### On the minimum direct gap, effective hole mass and effective electron mass of crystals that contain oxygen

The table lists the minimum direct gap, effective hole mass and effective electron mass of 8 crystals that contain oxygen, calculated with WC in FLEUR MaX-R8.1. Before these calculations, the structures were relaxed with PBE. Mean atomic masses are given by the formula of each crystal and are not calculated results.

| crystal | structure | mean atomic mass (u) | minimum direct gap (eV) | hole mass (mₑ) | electron mass (mₑ) |
|---|---|---|---|---|---|
| LaScO3 | P-3m1 | 46.37 | 3.0 | 3.388 | 1.71 |
| Li2TaNbO6 | R-3 | 38.37 | 2.9 | 1.812 | 0.62 |
| MgZnO2 | R-3m | 30.42 | 2.7 | 1.088 | 0.26 |
| AlInO3 | R3c | 37.96 | 2.2 | 2.638 | 0.27 |
| LuBiO3 | P3m1 | 86.39 | 1.8 | 0.555 | 0.38 |
| GaBiO3 | P6_3/mmc | 65.34 | 1.7 | 1.296 | 0.30 |
| TiGeO4 | Pmmm | 30.75 | 1.2 | 1.625 | 0.46 |
| Mg3SO2 | P-3m1 | 22.83 | 0.4 | 0.483 | 0.27 |

The effective hole mass and the minimum direct gap mostly rise together: crystals with a larger effective hole mass usually show a larger minimum direct gap. TiGeO4 and MgZnO2 go against this tendency: TiGeO4 has the larger effective hole mass of the two (1.625 mₑ against 1.088 mₑ), yet its minimum direct gap, 1.2 eV, is smaller than that of MgZnO2, 2.7 eV. No crystal here exceeds LaScO3 in minimum direct gap, and none falls below Mg3SO2.